The table lists 11 films with (100) faces that contain sulfur with their surface energy and band gap, calculated with HSE06 in the unnamed code.

| crystal | crystal structure | film | surface energy (J/m²) | band gap (eV) |
|---|---|---|---|---|
| Cu2SiS3(100) | Cmc2_1 | 16.2 Å | 0.2 | 2.7 |
| Ba2SrS3(100) | Immm | 11.0 Å | 0.8 | 2.7 |
| Ag3AsS4(100) | Pmn2_1 | 7.7 Å | 0.2 | 2.7 |
| SrCu2SiS4(100) | I-42m | 12.3 Å | 0.4 | 2.6 |
| SrS3(100) | Aea2 | 16.9 Å | 0.3 | 2.2 |
| Mg2InCuS4(100) | I-42m | 5.6 Å | 1.0 | 2.1 |
| AlCu2BS4(100) | I-4 | 7.6 Å | 1.1 | 2.1 |
| Bi2SO2(100) | Pnnm | 5.7 Å | 0.5 | 2.0 |
| Ag2SnSeS2(100) | Cmc2_1 | 12.2 Å | 0.1 | 1.9 |
| CdAg2SiS4(100) | I-42m | 13.8 Å | 0.7 | 1.7 |
| AgSbS(100) | Pnma | 12.3 Å | 0.2 | 1.0 |

Knowing the surface energy of a crystal in this table says little about its band gap.